**Substitution energy and maximum gap near the Fermi level for a set of point defects in crystals that contain chlorine**

This entry records calculated substitution energy and maximum gap near the Fermi level for 10 point defects in crystals that contain chlorine. All values were obtained with PBEsol as implemented in VASP.

<table>
<tr><th>crystal</th><th>crystal structure</th><th>defect</th><th>substitution energy (eV)</th><th>max. gap near the Fermi level (eV)</th></tr>
<tr><td>CsCl</td><td>rock salt</td><td>Ba-doped, cell of 32 atoms</td><td>0.7</td><td>4.7</td></tr>
<tr><td>Cs5RbCl6</td><td>P-3m1</td><td>I-doped, cell of 36 atoms</td><td>0.8</td><td>4.4</td></tr>
<tr><td>CaCl2</td><td>Pnnm</td><td>Se-doped, cell of 24 atoms</td><td>3.2</td><td>3.5</td></tr>
<tr><td>Na2HCl</td><td>R-3m</td><td>Se-doped, −0.8% biaxial strain in the (0001) plane, cell of 28 atoms</td><td>3.5</td><td>3.4</td></tr>
<tr><td>CaH2CClO3</td><td>C2/m</td><td>Mg-doped, cell of 32 atoms</td><td>2.0</td><td>3.3</td></tr>
<tr><td>CsRbCl2</td><td>P4/mmm</td><td>Te-doped, cell of 32 atoms</td><td>3.7</td><td>3.2</td></tr>
<tr><td>Cs2LiInCl4</td><td>P4mm</td><td>Te-doped, cell of 32 atoms</td><td>3.8</td><td>2.3</td></tr>
<tr><td>TlCl</td><td>rock salt</td><td>Pb-doped, cell of 32 atoms</td><td>1.2</td><td>1.9</td></tr>
<tr><td>NaLiAg2Cl4</td><td>Pmm2</td><td>Pb-doped, cell of 32 atoms</td><td>3.0</td><td>1.6</td></tr>
<tr><td>Cs2PdCl4</td><td>P4/mmm</td><td>Ga-doped, cell of 28 atoms</td><td>-0.7</td><td>1.5</td></tr>
</table>

The maximum gap near the Fermi level and the substitution energy do not appear to be related in any clear way here. The maximum gap near the Fermi level ranges from 1.5 eV for Ga-doped Cs2PdCl4 to 4.7 eV for Ba-doped CsCl. The energies listed are those of neutral defects, referenced to atoms exchanged with the pure elements.